The gap between filled and empty levels and change in volume per atom of point defects in crystals that contain oxygen, as calculated

For 13 point defects in crystals that contain oxygen, the gap between filled and empty levels and change in volume per atom were calculated with PBE, using Quantum ESPRESSO, and are collected in the following table.

| crystal | crystal structure | defect | gap between filled and empty levels (eV) | change in volume (%) |
|---|---|---|---|---|
| ZrHfO4 | P-4m2 | N-doped, cell of 24 atoms | 0.386 | 0.72 |
| BaTiO3 | R3m | Ta-doped, cell of 35 atoms | 0.000 | −1.39 |
| Hf3TiO8 | P-43m | Ta-doped, cell of 48 atoms | 0.000 | 0.49 |
| SrZrNb2O8 | C2 | 12.5% As | 0.000 | 16.10 |
| YAlO3 | R32 | 16.7% N | 0.448 | 2.27 |
| Al2GaInO6 | R3 | Sc-doped, cell of 40 atoms | 3.120 | 1.24 |
| HfTiO4 | Cm | 6.25% N | 0.696 | 1.04 |
| KNbO3 | R3m | 4.76% Cl | 0.000 | 3.05 |
| Zr3HfO8 | Immm | Pd-doped, cell of 24 atoms | 0.948 | −1.61 |
| TiSiO4 | C2 | 12.5% F | 0.019 | 3.79 |
| PbTiO3 | P4mm | 5.56% N | 0.000 | −0.85 |
| Zr3GeO8 | I-42m | 16.7% V | 0.319 | −1.70 |
| GaInCu2O4 | P-3m1 | Pb-doped, cell of 32 atoms | 0.000 | 5.67 |

In this table, the gap between filled and empty levels does not follow the change in volume per atom in any clear way.